A table of density and lattice parameter a for crystals of space group Fm-3m that contain calcium

For 8 crystals of space group Fm-3m that contain calcium, the density and lattice parameter a were calculated with PBEsol using VASP, and the results are given below. The mean atomic mass is taken from the formula, so it is not an output of the calculations.

| crystal | mean atomic mass (u) | density (g/cm³) | a (Å) |
|---|---|---|---|
| Ca3Y | 52.3 | 2.4 | 8.39 |
| CaSiI6 | 103.7 | 3.6 | 11.48 |
| CaSiH6 | 9.3 | 1.2 | 7.50 |
| CaPtCl6 | 56.0 | 3.0 | 10.00 |
| Sr3Ca | 75.7 | 2.6 | 9.18 |
| CaGeH6 | 14.8 | 1.7 | 7.70 |
| CaPbCl6 | 57.5 | 2.7 | 10.47 |
| Ca3Mg | 36.1 | 1.7 | 8.24 |

The largest lattice parameter a belongs to CaSiI6, at 11.48 Å, while CaSiH6 has the smallest, at 7.50 Å. The density and the lattice parameter a tend to rise together: a higher density usually goes with a larger lattice parameter a. CaPtCl6 and CaPbCl6 break the pattern. The density is 3.0 g/cm³ for CaPtCl6 and 2.7 g/cm³ for CaPbCl6, yet the lattice parameter a of CaPtCl6, 10.00 Å, is smaller than the 10.47 Å of CaPbCl6.